Collected below are the band gaps of 6 crystals that contain chlorine, obtained from HSE06 calculations carried out with VASP 6.6.1. For the structures themselves, a prior relaxation with PBEsol was used. Only the mean atomic mass is independent of the calculations. It is obtained from the formula of each crystal.

| crystal | structure | mean atomic mass (u) | band gap (eV) |
|---|---|---|---|
| AlCuCl4 | P-42c | 38.7 | 4.517 |
| CuCl | I4_1/amd | 49.5 | 2.734 |
| Rb2TlSbCl6 | Fm-3m | 71.0 | 1.758 |
| CsSnBrCl2 | P4/mmm | 80.5 | 0.974 |
| Ce2AsICl2 | P4mm | 92.2 | 0.000 |
| Cs2SnPbBr3Cl3 | Cmmm | 93.8 | 1.336 |

No crystal in the table exceeds AlCuCl4 in band gap (4.517 eV), and none falls below Ce2AsICl2 (0.000 eV). A larger band gap generally goes along with a lower mean atomic mass in this table. Counter to this trend, the band gap of Cs2SnPbBr3Cl3 (1.336 eV) is larger than that of CsSnBrCl2 (0.974 eV), and yet the mean atomic mass of Cs2SnPbBr3Cl3 (93.8 u) is higher than that of CsSnBrCl2 (80.5 u).

These results do not settle whether every crystal in the list can be made, and some of them have been described only on paper.